Each row is one of 6 crystals of space group Pmm2. The columns give the mean nearest-neighbour distance, net spin moment per atom and density. These are calculated values, obtained with PBEsol in VASP.

```
crystal      mean nearest-neighbour distance (Å)  net moment per atom (μB)  density (g/cm³)
La4Mn3NiSi4                                 2.57                     0.252             6.34
Hf2TiVO8                                    1.96                     0.083             6.54
MnCoAs                                      2.34                     0.988             8.45
FeAg3                                       2.73                     0.735            10.14
Fe2Ni5Pt                                    2.47                     1.167            11.04
FeNiPt2                                     2.61                     1.067            15.78
```

In most cases, the net spin moment per atom is larger where the density is higher. This is a tendency, not a rule. The trend does not hold for Hf2TiVO8 and La4Mn3NiSi4. Density: 6.54 g/cm³ for Hf2TiVO8, 6.34 g/cm³ for La4Mn3NiSi4. Net spin moment per atom: 0.083 μB for Hf2TiVO8, 0.252 μB for La4Mn3NiSi4. So Hf2TiVO8 has the higher density, but its net spin moment per atom is smaller. Of the crystals listed, 3 contain iron. On average their net spin moment per atom is 0.990 μB. The other crystals average 0.441 μB. The net spin moment per atom is largest for Fe2Ni5Pt and smallest for Hf2TiVO8. The values are 1.167 μB and 0.083 μB.